Crystals of space group P4/mmm: calculated degree of spin polarisation near the Fermi level and net spin moment per atom

We compute the degree of spin polarisation near the Fermi level and net spin moment per atom of 7 crystals of space group P4/mmm with PBE, using VASP 6.6.1, and collect the results in the table below. A preceding relaxation with PBEsol provides the crystal structures used here. We derive the mean atomic mass from each formula, independently of the calculations.

```
crystal    degree of spin polarisation (%)  mean atomic mass (u)  net moment per atom (μB)
Fe4Co4CN                                24                 48.51                      1.32
MnFe2Co                                  9                 56.39                      1.86
Ba2FeHgS4                               76                 82.42                      0.40
VPb2AsO6                                66                 63.63                      0.11
Mn4Co4CN                                43                 48.15                      1.43
Mn2FeNi                                 26                 56.10                      1.86
Ca2TiCrO6                              100                 27.60                      0.20
```

A larger net spin moment per atom mostly goes with a lower degree of spin polarisation near the Fermi level in this set. The trend does not hold for Ba2FeHgS4 and VPb2AsO6. Although the net spin moment per atom of Ba2FeHgS4 is larger (0.40 μB against 0.11 μB), its degree of spin polarisation near the Fermi level is higher (76 % against 66 %). The table spans degree of spin polarisation near the Fermi level values between 9 %, for MnFe2Co, and 100 %, for Ca2TiCrO6.